## The Young's modulus, Poisson's ratio, longitudinal speed of sound and maximum zone-centre phonon frequency without LO shift of crystals that contain niobium

Below are the Young's modulus, Poisson's ratio, longitudinal speed of sound and maximum zone-centre phonon frequency without LO shift of 10 crystals that contain niobium. None of these numbers comes from experiment. They were all calculated in SevenNet 0.13.0 at the SevenNet-l3i5 level.

```
crystal     structure  Young's modulus (GPa)  Poisson's ratio  longitudinal speed of sound (km/s)  max. phonon at Γ, no LO shift (cm⁻¹)
Ta2NbAs2P          Pm                     94             0.39                                 4.4                                   317
Nb2CoNiSi2       R-3m                    122             0.38                                 6.0                                   354
HfNbSi2O8          P2                    141             0.38                                 6.7                                   843
YNbO4            P2/c                    155             0.31                                 6.4                                   772
TiTaNb2O8          Pm                    192             0.33                                 6.7                                   612
Ba2NbFeO6      P4/mmm                    206             0.25                                 6.4                                   665
Ta2NbC3            P3                    210             0.36                                 5.6                                   744
HfNbC2          P-6m2                    359             0.29                                 6.8                                   741
Ta2Nb3C5         C2/m                    415             0.28                                 7.2                                   640
TaNbN2           Pmma                    415             0.29                                 6.8                                   693
```

In this set, HfNbSi2O8 has the highest maximum zone-centre phonon frequency without LO shift: 843 cm⁻¹. Ta2NbAs2P lies at the other end, with 317 cm⁻¹. Now compare maximum zone-centre phonon frequency without LO shift and Young's modulus. In this table there is no clear relation between them. Compare Ta2NbC3 and HfNbC2. Their maximum zone-centre phonon frequency without LO shift is nearly the same: 744 cm⁻¹ and 741 cm⁻¹. Their Young's modulus is clearly not: 210 GPa and 359 GPa.